Listed below are the basal-plane product of resistivity and mean free path, Fermi velocity, basal-plane Drude plasma energy and volume per atom of 10 crystals of space group P6/mmm. All values were calculated with PBEsol in the unnamed plane-wave code.

| crystal | basal-plane product of resistivity and mean free path (×10⁻¹⁶ Ω m²) | mean Fermi velocity (×10⁵ m/s) | basal-plane Drude plasma energy (eV) | volume per atom (Å³) |
|---|---|---|---|---|
| VAl2 | 12.1 | 2.41 | 3.677 | 14.4 |
| VGa2 | 16.4 | 2.81 | 3.438 | 14.1 |
| LaRu2 | 9.2 | 3.31 | 4.946 | 21.9 |
| Hf | 12.7 | 3.65 | 4.175 | 21.4 |
| W | 7.2 | 3.80 | 5.552 | 16.1 |
| SrB2 | 10.5 | 4.15 | 4.941 | 13.5 |
| LaGa2 | 15.5 | 4.52 | 4.143 | 23.1 |
| TaC2 | 4.4 | 7.78 | 10.279 | 8.9 |
| NbC2 | 4.4 | 8.40 | 10.098 | 8.8 |
| ZrC2 | 6.2 | 8.58 | 8.802 | 9.4 |

- In the table, the largest volume per atom belongs to LaGa2 (23.1 Å³) and the smallest volume per atom to NbC2 (8.8 Å³).
- A larger basal-plane product of resistivity and mean free path mostly goes with a larger volume per atom.
- Against this tendency, VGa2 has a larger basal-plane product of resistivity and mean free path than LaRu2 (16.4 ×10⁻¹⁶ Ω m² and 9.2 ×10⁻¹⁶ Ω m²) and still a smaller volume per atom (14.1 Å³ and 21.9 Å³).
- The 3 crystals that contain carbon have a mean volume per atom of 9.0 Å³, the others one of 17.8 Å³.